# Density of states near the Fermi level, change in volume per atom and substitution energy across phosphorus-doped crystals

The table below lists the density of states near the Fermi level, change in volume per atom and substitution energy of 13 phosphorus-doped crystals, all calculated with r2SCAN+rVV10 in the unnamed code.

```json
[
  {"crystal": "Sr2RuO4", "crystal structure": "I4/mmm", "defect": "P-doped, cell of 35 atoms", "DOS within 0.4 eV of the Fermi level (states/eV per atom)": 0.6, "change in volume (%)": 3.379, "substitution energy (eV)": 5.579},
  {"crystal": "SnO", "crystal structure": "P4/nmm", "defect": "P-doped, cell of 32 atoms", "DOS within 0.4 eV of the Fermi level (states/eV per atom)": 0.1, "change in volume (%)": 2.582, "substitution energy (eV)": 5.197},
  {"crystal": "Y4HfN5", "crystal structure": "I4/m", "defect": "P-doped, cell of 30 atoms", "DOS within 0.4 eV of the Fermi level (states/eV per atom)": 0.1, "change in volume (%)": 3.595, "substitution energy (eV)": 2.411},
  {"crystal": "TaS2", "crystal structure": "R3m", "defect": "P-doped, cell of 24 atoms", "DOS within 0.4 eV of the Fermi level (states/eV per atom)": 0.5, "change in volume (%)": -0.497, "substitution energy (eV)": 2.093},
  {"crystal": "Ge2Sb2Te5", "crystal structure": "P-3m1", "defect": "P-doped, cell of 36 atoms", "DOS within 0.4 eV of the Fermi level (states/eV per atom)": 0.3, "change in volume (%)": -0.507, "substitution energy (eV)": 1.102},
  {"crystal": "In2Te3", "crystal structure": "R-3m", "defect": "P-doped, cell of 35 atoms", "DOS within 0.4 eV of the Fermi level (states/eV per atom)": 0.1, "change in volume (%)": 3.597, "substitution energy (eV)": 0.998},
  {"crystal": "SiSnTe", "crystal structure": "P4/nmm", "defect": "P-doped, cell of 24 atoms", "DOS within 0.4 eV of the Fermi level (states/eV per atom)": 0.4, "change in volume (%)": -2.131, "substitution energy (eV)": 0.873},
  {"crystal": "Zr3TiTe7Se", "crystal structure": "P3m1", "defect": "P-doped, cell of 36 atoms", "DOS within 0.4 eV of the Fermi level (states/eV per atom)": 0.3, "change in volume (%)": -1.449, "substitution energy (eV)": 0.765},
  {"crystal": "Ti2Te2C", "crystal structure": "I4/mmm", "defect": "P-doped, cell of 25 atoms", "DOS within 0.4 eV of the Fermi level (states/eV per atom)": 0.5, "change in volume (%)": -1.192, "substitution energy (eV)": 0.354},
  {"crystal": "NbMo3C2N2", "crystal structure": "P3m1", "defect": "P-doped, cell of 32 atoms", "DOS within 0.4 eV of the Fermi level (states/eV per atom)": 0.3, "change in volume (%)": 2.757, "substitution energy (eV)": 0.323},
  {"crystal": "Ni2B", "crystal structure": "I4/mcm", "defect": "P-doped, cell of 24 atoms", "DOS within 0.4 eV of the Fermi level (states/eV per atom)": 0.6, "change in volume (%)": 3.213, "substitution energy (eV)": -0.081},
  {"crystal": "W2N3", "crystal structure": "P6_3/mmc", "defect": "P-doped, cell of 40 atoms", "DOS within 0.4 eV of the Fermi level (states/eV per atom)": 0.3, "change in volume (%)": 1.240, "substitution energy (eV)": -0.086},
  {"crystal": "MgB2", "crystal structure": "P6/mmm", "defect": "P-doped, cell of 72 atoms", "DOS within 0.4 eV of the Fermi level (states/eV per atom)": 0.2, "change in volume (%)": 1.366, "substitution energy (eV)": -0.438}
]
```

The substitution energy ranges from -0.438 eV for P-doped MgB2 up to 5.579 eV for P-doped Sr2RuO4. No clear trend links the substitution energy to the change in volume per atom in the data shown here. We consider only neutral defects, with energies taken for atoms exchanged with the pure elements.